### Sheets that contain tin: electron affinity and band gap

The table below lists the electron affinity and band gap of 14 sheets that contain tin, calculated with r2SCAN+D3(BJ) in GPAW.

```
crystal,form,electron affinity (eV),band gap (eV)
HfSnS4,single layer,6.20,0.7
ZrSn3Se8,2 layers,5.79,0.6
TiSn2Se6,single layer,5.69,0.3
GeSnSe4,single layer,5.59,0.5
HfSn2Se5S,single layer,5.53,0.7
ZrPtSn2Se8,single layer,5.46,0.6
Hf2SnS6,single layer,5.45,1.5
SnSe2,"parallel, Se over Sn",5.42,0.9
Zr2PtSnS8,2 layers,5.40,1.4
SnO2,single layer,5.30,3.4
SnS2,3 layers,5.26,1.8
PtSnS4,2 layers,5.10,1.2
PtSn2S6,single layer,4.90,1.7
Pt2SnSe4S2,2 layers,4.56,1.5
```

The band gap and the electron affinity tend to move in opposite directions: a larger band gap usually comes with a smaller electron affinity. SnO2 goes against this trend. Its band gap is larger than that of Pt2SnSe4S2, 3.4 eV against 1.5 eV. Yet its electron affinity is larger, 5.30 eV against 4.56 eV. Among the 5 crystals that contain platinum, the electron affinity averages 5.08 eV, while the others average 5.58 eV. The electron affinity is largest for HfSnS4 and smallest for Pt2SnSe4S2, with values of 6.20 eV and 4.56 eV.